## Table of densities of states near the Fermi level for crystals that contain palladium

The following table contains the densities of states near the Fermi level of 9 crystals that contain palladium. None of the values are measured. They were obtained from calculations with LDA in VASP 6.6.1. The crystal structures were relaxed beforehand with a different method, PBE. The mean atomic mass is derived from the composition given by the formula, not from any calculation.

```
crystal	structure	mean atomic mass (u)	DOS within 0.2 eV of the Fermi level (states/eV per atom)
BaPd2BiSb	Pmm2	136.2	0.56
ZrZn2AuPd4	R-3m	105.6	0.56
Au5Pd3	I4/mmm	163.0	0.46
GaPd3BiS2	R-3m	94.6	0.42
ZnAl4Pd	I422	46.6	0.37
InCuPd	P3m1	94.9	0.36
Mg4ZnPd	C2/m	44.8	0.28
PdGe	Pnma	89.5	0.26
K2PdF4	I4/mmm	37.2	0.25
```

As a rule, though not without exceptions, the crystals whose density of states near the Fermi level is higher are also those whose mean atomic mass is higher. Not every pair follows this rule. With 0.56 states/eV per atom against 0.46 states/eV per atom, ZrZn2AuPd4 has a higher density of states near the Fermi level than Au5Pd3, but its mean atomic mass is lower: 105.6 u compared with 163.0 u.